Calculations with r2SCAN in GPAW 26.7.0 give the mean nearest-neighbour distance and density of 9 crystals that contain tantalum, collected in the table.

| crystal | mean nearest-neighbour distance (Å) | density (g/cm³) |
|---|---|---|
| Ta2Nb3VN6 (P3) | 2.064 | 9.703 |
| TaNbN2 (Cm) | 2.209 | 11.588 |
| HfTaNb2N4 (P3m1) | 2.228 | 11.289 |
| TaCo6Ge6 (P6/mmm) | 2.428 | 9.794 |
| TaVP2 (C2) | 2.430 | 8.309 |
| TaWMo2P4 (Amm2) | 2.462 | 9.537 |
| TaCo6W (P4/mmm) | 2.514 | 12.922 |
| TaNbP2 (Imm2) | 2.533 | 8.780 |
| Ti3TaW4 (Cmmm) | 2.728 | 13.399 |

The density and the mean nearest-neighbour distance show no clear relation in this table. The density spans from 8.309 g/cm³ for TaVP2 to 13.399 g/cm³ for Ti3TaW4. The mean density is 8.875 g/cm³ among the 3 crystals that contain phosphorus and 11.449 g/cm³ among the others.